Table of distance to the site's neighbours and maximum gap near the Fermi level for point defects in crystals that contain phosphorus

The following distance to the site's neighbours and maximum gap near the Fermi level of 11 point defects in crystals that contain phosphorus were calculated with CP2K 2026.2 at the LDA level.

| crystal | crystal structure | defect | mean distance to neighbours (Å) | max. gap near the Fermi level (eV) |
|---|---|---|---|---|
| Al5AsP4 | R3m | C-doped, cell of 30 atoms | 1.98 | 1.063 |
| B5As2P3 | Imm2 | 6.67% S | 1.98 | 0.928 |
| CaCd2P2 | P-3m1 | As-doped, cell of 30 atoms | 2.80 | 0.790 |
| Ga2AsP | R3m | 7.14% Si | 2.32 | 0.793 |
| Al2GaInP4 | P-42m | Sn-doped, cell of 32 atoms | 2.49 | 1.403 |
| Al3AsPN | Imm2 | Sn-doped, cell of 30 atoms | 2.47 | 0.238 |
| AlP | zinc blende | 12.5% Br | 2.93 | 0.583 |
| Al2AsP | R3m | 14.3% Ge, −1.2% biaxial strain in the (0001) plane | 2.41 | 1.010 |
| GaP | zinc blende | 6.25% Bi | 2.59 | 1.079 |
| AlGa3P4 | P3m1 | 8.33% Si | 2.27 | 0.951 |
| AlGaInP3 | P3m1 | Zn-doped, cell of 36 atoms | 2.35 | 0.928 |

The table gives no sign of a systematic relation between maximum gap near the Fermi level and distance to the site's neighbours. With maximum gaps near the Fermi level of 1.063 eV and 1.079 eV, C-doped Al5AsP4 and GaP with 6.25% Bi are almost alike in maximum gap near the Fermi level, yet their distances to the site's neighbours differ clearly: 1.98 Å against 2.59 Å. The 5 crystals that contain arsenic have a mean distance to the site's neighbours of 2.23 Å, the others one of 2.57 Å.